# Calculated surface energy and mean nearest-neighbour distance, films that contain aluminium

The table lists surface energy and mean nearest-neighbour distance for 8 films that contain aluminium. I calculated all values with CHGNet 0.3.0+D3(BJ) in the chgnet package.

| crystal | crystal structure | film | surface energy (J/m²) | mean nearest-neighbour distance (Å) |
|---|---|---|---|---|
| AlSb(110) | zinc blende | 8.7 Å | 0.530 | 2.619 |
| Ga3AlAs4(11-20) | P3m1 | 6.1 Å | 0.540 | 2.437 |
| Al2Ga2SbAsP2(010) | Cm | 4.0 Å | 0.632 | 2.390 |
| Al4GaAs5(100) | Imm2 | 6.0 Å | 0.677 | 2.426 |
| Al2GaAsP2(11-20) | P3m1 | 7.9 Å | 0.703 | 2.345 |
| AlP(10-10) | wurtzite | 16.8 Å | 0.740 | 2.343 |
| AlGa4InN6(010) | Cm | 4.9 Å | 1.376 | 1.896 |
| TaAlO4(001) | P2/c | 9.8 Å | 1.446 | 1.867 |

A higher surface energy tends to go with a smaller mean nearest-neighbour distance, though not in every case. One exception: Al4GaAs5(100) has a higher surface energy than Al2Ga2SbAsP2(010), 0.677 J/m² against 0.632 J/m², but its mean nearest-neighbour distance is larger, 2.426 Å against 2.390 Å. The mean nearest-neighbour distance ranges from 1.867 Å for TaAlO4(001) to 2.619 Å for AlSb(110).